The table lists 9 crystals of three elements with their density, formation energy and density of states near the Fermi level. All values were calculated with AM05 in VASP 6.6.1.

```
crystal       structure  density (g/cm³)  formation energy (eV/atom)  DOS within 0.2 eV of the Fermi level (states/eV per atom)
Nb2SbC         P6_3/mmc            8.520                     −0.4633                                                       0.56
Cd2SeS           P4/mmm            6.566                     −0.4411                                                       0.19
TiIrGe2          Pmn2_1           10.118                     −0.4597                                                       0.62
CoNiP2           P4/mmm            6.827                     −0.1971                                                       0.64
HfTaC2           P4/mmm           13.899                     −0.8459                                                       0.27
LiMgSb     half-Heusler            4.026                     −0.3462                                                       0.21
PdPtSi2          Pmc2_1           10.163                     −0.6988                                                       0.26
PtIrSi2          Pmc2_1           12.795                     −0.8112                                                       0.15
Ga3In2Sb5           R3m            5.570                     −0.1008                                                       0.04
```

- The density is highest for HfTaC2 (13.899 g/cm³) and lowest for LiMgSb (4.026 g/cm³).
- The density and the formation energy tend to move in opposite ways. A higher density usually comes with a lower formation energy.
- Compare TiIrGe2 and Nb2SbC: density 10.118 g/cm³ and 8.520 g/cm³, formation energy −0.4597 eV/atom and −0.4633 eV/atom. Here the crystal with the higher density has the higher formation energy, against the trend.
- Of the crystals here, 3 contain antimony. For them the mean density is 6.039 g/cm³, against 10.061 g/cm³ for the others.